Computed band gap and effective hole mass of crystals that contain aluminium

We calculated the band gap and effective hole mass of 11 crystals that contain aluminium with TASK in VASP, and the table collects the results. A relaxation with HSE06 preceded these calculations and fixed the structures. The mean atomic mass is not a result of the calculations. It follows from the formula.

| crystal | band gap (eV) | hole mass (mₑ) | mean atomic mass (u) |
|---|---|---|---|
| YAlO3 (cubic perovskite) | 4.23 | 0.77 | 32.78 |
| Al2TeS2 (I4_1md) | 3.82 | 2.05 | 49.14 |
| Sr3Al2O6 (I4/mmm) | 3.80 | 1.09 | 37.53 |
| AlHgNO (Pmma) | 3.40 | 1.18 | 64.39 |
| AlGaTeS2 (Pmm2) | 3.26 | 2.20 | 57.69 |
| AlGaTeS2 (Imm2) | 2.98 | 1.96 | 57.69 |
| AlCuSe2 (I-42d) | 2.36 | 0.75 | 62.12 |
| YScAlInN4 (P2/m) | 2.36 | 0.82 | 41.46 |
| ZnAl2SiAs4 (I-42m) | 2.24 | 0.32 | 55.89 |
| Al2CuAuSe4 (I-4) | 1.72 | 0.72 | 78.80 |
| AlAuSe2 (I-42d) | 1.31 | 0.49 | 95.47 |

AlGaTeS2 (Pmm2) has the largest effective hole mass in the table, 2.20 mₑ, and ZnAl2SiAs4 the smallest, 0.32 mₑ. The effective hole mass and the band gap tend to rise together: a larger effective hole mass usually means a larger band gap.

AlGaTeS2 (Pmm2) and YAlO3 go against this tendency: AlGaTeS2 (Pmm2) has the larger effective hole mass (2.20 mₑ against 0.77 mₑ), yet its band gap, 3.26 eV, is smaller than that of YAlO3, 4.23 eV. The 3 crystals that contain sulfur have a mean effective hole mass of 2.07 mₑ, the others one of 0.77 mₑ.